This update covers 9 crystals that contain calcium, with the formation energy and transverse speed of sound of each calculated with SevenNet-l3i5 in SevenNet 0.13.0.

| crystal | formation energy (eV/atom) | transverse speed of sound (km/s) |
|---|---|---|
| Na3CaYSe4 (P-43m) | −1.28 | 1.9 |
| BaCaRu2O6 (P4/mmm) | −1.68 | 2.9 |
| Ca5Te4O (I4/mmm) | −1.72 | 2.1 |
| Ca4Zr4S11O (P1) | −1.83 | 3.0 |
| Ca2AuO3 (C2/m) | −1.94 | 2.5 |
| Ca2In2O5 (C2/c) | −2.04 | 3.0 |
| Ca2Ge3O8 (C2/m) | −2.16 | 3.5 |
| BaCaHf2O6 (P4/mmm) | −3.31 | 3.5 |
| Ca3ZnF8 (Cmmm) | −3.53 | 2.9 |

On the whole, the transverse speed of sound goes down as the formation energy goes up, although some crystals may not fit the trend. Compare Ca4Zr4S11O with Ca3ZnF8. The formation energy is higher for Ca4Zr4S11O (−1.83 eV/atom against −3.53 eV/atom), but the transverse speed of sound of Ca4Zr4S11O is higher (3.0 km/s against 2.9 km/s). The formation energy ranges from −3.53 eV/atom for Ca3ZnF8 up to −1.28 eV/atom for Na3CaYSe4.